**Summary of band gap and volume per atom for crystals that contain oxygen**

Listed are 10 crystals that contain oxygen with their band gap and volume per atom, as calculated by r2SCAN+SOC in the unnamed plane-wave code. The mean atomic mass follows directly from the formula of each crystal and is not a calculated result.

\begin{tabular}{lrrrr}
\hline
crystal & structure & band gap (eV) & mean atomic mass (u) & volume per atom (Å³) \\
\hline
TiSi2O6 & C222 & 4.697 & 22 & 15.569 \\
HfSi2O6 & C222 & 5.522 & 37 & 16.826 \\
BaTiO3 & P4mm & 2.229 & 47 & 12.980 \\
WMoSn2O10 & Pm & 1.542 & 48 & 15.857 \\
InCuO2 & R-3m & 0.673 & 53 & 13.668 \\
SrTaNO2 & Pmc2\_1 & 1.538 & 63 & 13.224 \\
Ta2O5 & C2/m & 3.671 & 63 & 17.497 \\
Sr2Ti2Sb2OF2 & I4/mmm & 0.000 & 63 & 19.654 \\
HfO2 & Pnma & 3.926 & 70 & 9.894 \\
HfPbO3 & cubic perovskite & 2.515 & 87 & 14.094 \\
\hline
\end{tabular}

At the ends of the range of the volume per atom stand Sr2Ti2Sb2OF2 (19.654 Å³) and HfO2 (9.894 Å³). Within this set, the mean atomic mass cannot be inferred from the volume per atom, as no clear relation between them is seen.

Some of the crystals considered exist only on paper. Calculations of this kind do not settle whether all of them can be made.